# Distance to the site's neighbours and change in volume per atom in point defects in crystals that contain rhodium from calculations

Here, 8 point defects in crystals that contain rhodium are listed with their distance to the site's neighbours and change in volume per atom. Each value was computed with PET-OMat-S in UPET.

| crystal | crystal structure | defect | mean distance to neighbours (Å) | change in volume (%) |
|---|---|---|---|---|
| NiRhAs | P4/nmm | 25% Zn | 2.515 | -0.39 |
| Al2CoRh | P4/mmm | 25% Zn | 2.609 | 3.23 |
| Rh | fcc | Ir-doped, cell of 27 atoms | 2.703 | 0.11 |
| MnRh2O4 | spinel | Bi-doped, cell of 28 atoms | 2.240 | 3.63 |
| NaRhO2 | R-3m | Ni-doped, +0.75% biaxial strain in the (0001) plane, cell of 28 atoms | 2.124 | 0.07 |
| LaRh3B | Pm-3m | 12.5% Al | 2.331 | 2.85 |
| LaRhO3 | Pnma | 25% Sr | 2.616 | -0.70 |
| CrRh3 | Cu3Au type | 4.17% Pt | 2.700 | 0.38 |

The table spans values of the change in volume per atom from -0.70 % to 3.63 %. The top value is found for Bi-doped MnRh2O4. The bottom value is found for LaRhO3 with 25% Sr. Knowing the change in volume per atom of a crystal in this table does not help much to guess its distance to the site's neighbours.